**A table of minimum direct gaps for crystals of three elements**

Here we have calculated the minimum direct gaps for 9 crystals of three elements, using PBE as the method and CP2K as the program, and collected the results in a table. The mean atomic mass is listed only for comparison, since it can be found from the formula without any calculation.

| crystal | structure | mean atomic mass (u) | minimum direct gap (eV) |
|---|---|---|---|
| ScBiO3 | R3m | 60.39 | 3.4 |
| Hf3TiO8 | P2/m | 59.28 | 2.3 |
| Hf3TiO8 | Pmm2 | 59.28 | 2.8 |
| Cu2GeO2 | C2/c | 46.34 | 1.4 |
| Zr2TiO6 | Immm | 36.26 | 1.8 |
| SnSiO4 | Pnc2 | 35.13 | 2.1 |
| GaAsO4 | P3_121 | 34.77 | 3.1 |
| KBS2 | R3m | 28.51 | 0.3 |
| ZrSi4C5 | Imm2 | 26.36 | 0.8 |

As a rule of thumb for this table, a larger minimum direct gap mostly comes with a higher mean atomic mass, even if not every pair of crystals follows it. Not every pair follows the trend, however. GaAsO4 has a larger minimum direct gap than Cu2GeO2, with 3.1 eV compared with 1.4 eV, but its mean atomic mass of 34.77 u is lower than the 46.34 u of Cu2GeO2.